The values in the following table are gap between filled and empty levels, maximum shift of a host atom and outward shift of the neighbours for 8 point defects in crystals that contain silicon, all computed with r2SCAN in the unnamed code.

```
crystal   crystal structure                                             defect  gap between filled and empty levels (eV)  max. shift of a host atom (Å)  mean outward shift of neighbours (Å)
Si3Ge                  P3m1        Si vacancy (next to 4 Si), cell of 71 atoms                                     0.000                          2.281                                  -0.6
Si7Ge4Sn                 Cm         Si vacancy (site 6 of 7), cell of 23 atoms                                     0.000                          1.852                                  -0.4
TiSi2O6                C222                Si-on-Ti antisite, cell of 36 atoms                                     4.518                          0.260                                  -0.2
SiGe                   P2_1         Si vacancy (site 1 of 8), cell of 31 atoms                                     0.000                          0.232                                  -0.1
Si3Ge4Sn              P-4m2                Ge-on-Sn antisite, cell of 32 atoms                                     0.489                          0.127                                  -0.1
YSiTe3                    –         Si-on-Te antisite, sheet, cell of 40 atoms                                     1.017                          0.085                                   0.0
Si2Ge                    Cm  Ge-on-Si antisite (site 2 of 8), cell of 24 atoms                                     0.683                          0.033                                   0.0
SiGe4Sn3                 Cm                Sn-on-Si antisite, cell of 32 atoms                                     0.000                          0.214                                   0.2
```

In most pairs of crystals, the one with the larger outward shift of the neighbours has the smaller maximum shift of a host atom. For the Sn-on-Si antisite in SiGe4Sn3 and the Si-on-Te antisite in YSiTe3 the order is different: the Sn-on-Si antisite in SiGe4Sn3 has the larger outward shift of the neighbours (0.2 Å versus 0.0 Å), while its maximum shift of a host atom (0.214 Å) is larger than that of the Si-on-Te antisite in YSiTe3 (0.085 Å). The maximum shift of a host atom is largest for the Si vacancy in Si3Ge, with 2.281 Å, and smallest for the Ge-on-Si antisite in Si2Ge, with 0.033 Å.